### Poisson's ratio, entropy at 298 K, bulk modulus and formation energy of crystals that contain nickel

Calculations with PBEsol in VASP gave the Poisson's ratio, entropy at 298 K, bulk modulus and formation energy listed here for 8 crystals that contain nickel.

| crystal | structure | Poisson's ratio | entropy at 298 K (J/(K·mol of atoms)) | bulk modulus (GPa) | formation energy (eV/atom) |
|---|---|---|---|---|---|
| YNiBi | half-Heusler | 0.246 | 37.4 | 90.5 | -0.7281 |
| TiAlNiRu | P4mm | 0.291 | 26.5 | 199.3 | -0.6676 |
| Sc2AlNi3 | P-3m1 | 0.323 | 31.4 | 133.4 | -0.5654 |
| Ga3NiRu2 | P-3m1 | 0.315 | 31.4 | 211.3 | -0.3803 |
| NiS | rock salt | 0.345 | 31.7 | 157.6 | -0.3172 |
| Al2Ni | P-3m1 | 0.308 | 25.7 | 121.4 | -0.3138 |
| MgNiBi | half-Heusler | 0.280 | 36.1 | 75.7 | -0.2300 |
| ZnNi3C | Pm-3m | 0.361 | 30.2 | 219.7 | -0.0990 |

- At 0.361, the Poisson's ratio of ZnNi3C is the highest in the table. The lowest is that of YNiBi, at 0.246.
- The bulk modulus and the Poisson's ratio tend to rise together: a higher bulk modulus usually goes with a higher Poisson's ratio.
- The tendency does not hold for TiAlNiRu and Sc2AlNi3. Although the bulk modulus of TiAlNiRu, 199.3 GPa, is higher than that of Sc2AlNi3, 133.4 GPa, its Poisson's ratio of 0.291 is lower than the 0.323 of Sc2AlNi3.